## Overview of the calculated band gap and effective electron mass of crystals of three elements

The table reports band gap and effective electron mass for 13 crystals of three elements. These values were not measured but calculated, with PBE+D3 in Quantum ESPRESSO. The calculations were carried out on structures that had already been relaxed with PBE+D3(BJ).

| crystal | structure | band gap (eV) | electron mass (mₑ) |
|---|---|---|---|
| GaInSe2 | R3m | 0.33 | 0.07 |
| GaInSe2 | P6_3mc | 0.39 | 0.08 |
| In2SeS | P-3m1 | 0.58 | 0.10 |
| B2PN | Cmm2 | 0.60 | 0.43 |
| ZnSiN2 | R3m | 0.74 | 0.23 |
| Sb4Se3S3 | Pmn2_1 | 0.92 | 0.45 |
| GaInS2 | P6_3mc | 0.99 | 0.16 |
| Al4Se3S | P3m1 | 1.23 | 0.76 |
| CdGeI4 | Pm | 1.81 | 0.63 |
| Mg2IBr3 | P3m1 | 3.03 | 0.29 |
| AsPF10 | P-1 | 3.99 | 1.55 |
| SbPF10 | P-1 | 4.11 | 1.25 |
| MgZnCl4 | P2/m | 4.36 | 0.47 |

Values of the effective electron mass range from 0.07 mₑ for GaInSe2 (R3m) to 1.55 mₑ for AsPF10. A broad positive relation between effective electron mass and band gap is seen: the crystals with a larger effective electron mass mostly show a larger band gap. Counter to the trend, B2PN shows a band gap of 0.60 eV, which is smaller than the 0.99 eV found for GaInS2, even though B2PN has the larger effective electron mass (0.43 mₑ against 0.16 mₑ). The 3 crystals that contain phosphorus have a mean effective electron mass of 1.08 mₑ, compared with 0.32 mₑ for the remaining crystals.